Table: volumes per atom, crystals of four elements

Calculated volumes per atom for 6 crystals of four elements (r2SCAN, the unnamed code). Unlike the other columns, the mean atomic mass follows from the formula alone.

```
crystal	mean atomic mass (u)	volume per atom (Å³)
CdPbSeS (P4/mmm)	107.7	25.05
Si2Ge2PbC (Cm)	70.1	20.05
TaNb2WO8 (P-1)	56.5	11.57
Si2Ge4SnPb (Cm)	84.1	25.30
CaCdBiF (P4/nmm)	95.1	22.77
Si4Ge2PbC3 (P3m1)	50.1	15.05
```

Where the mean atomic mass is higher, the volume per atom tends to be larger as well. The trend fails for CdPbSeS and Si2Ge4SnPb. Although the mean atomic mass of CdPbSeS is higher (107.7 u, against 84.1 u), its volume per atom is smaller, at 25.05 Å³ against 25.30 Å³. The largest volume per atom in the table is that of Si2Ge4SnPb (25.30 Å³), the smallest that of TaNb2WO8 (11.57 Å³).